### Summary of shear modulus and transverse speed of sound across crystals of space group Pm-3m

Calculated shear modulus and transverse speed of sound for 9 crystals of space group Pm-3m are tabulated here. Method: PET-OMAD-S, program: UPET 0.3.1.

```
crystal   shear modulus (GPa)  transverse speed of sound (km/s)
Ti4CN3                    182                               5.8
Hf3InN4                   129                               3.2
SrCa3O4                    71                               4.3
Ca3CdO4                    69                               3.9
SrCa3Se4                   31                               2.8
Sb                         31                               2.1
La4PSe3                    22                               1.9
RbAg3Cl4                   10                               1.4
Cs4ClF3                    10                               1.5
```

In most cases a higher transverse speed of sound comes with a higher shear modulus. SrCa3O4 and Hf3InN4 run against this: SrCa3O4 has the higher transverse speed of sound (4.3 km/s against 3.2 km/s), yet its shear modulus is lower, 71 GPa against 129 GPa.